### Crystals that contain carbon: minimum direct gaps

The table lists 10 crystals that contain carbon together with their minimum direct gaps, calculated with WC in FLEUR. All calculations use structures relaxed beforehand with PBEsol. The mean atomic mass given in the table is not a result of the calculations but follows directly from the chemical formula.

| crystal | mean atomic mass (u) | minimum direct gap (eV) |
|---|---|---|
| SiC (Pnnm) | 20 | 1.7 |
| TiSi2C3 (P3m1) | 23 | 1.2 |
| Si3GeC4 (P3m1) | 26 | 3.2 |
| GeSiC2 (P-4m2) | 31 | 1.8 |
| Si3SnC4 (P3m1) | 31 | 2.5 |
| Si4PbC5 (I-4m2) | 38 | 0.8 |
| Si3PbC4 (P3m1) | 42 | 1.1 |
| TiSnC2 (P-4m2) | 48 | 1.4 |
| ScIn3C3 (P6_3/mmc) | 61 | 0.4 |
| HfC (zinc blende) | 95 | 0.2 |

With respect to the minimum direct gap, the extremes are Si3GeC4 at 3.2 eV and HfC at 0.2 eV. The minimum direct gap and the mean atomic mass tend to move in opposite directions across the table. Of GeSiC2 and TiSi2C3, it is GeSiC2 that has the larger minimum direct gap (1.8 eV, against 1.2 eV for TiSi2C3). Its mean atomic mass, however, is higher: 31 u against 23 u.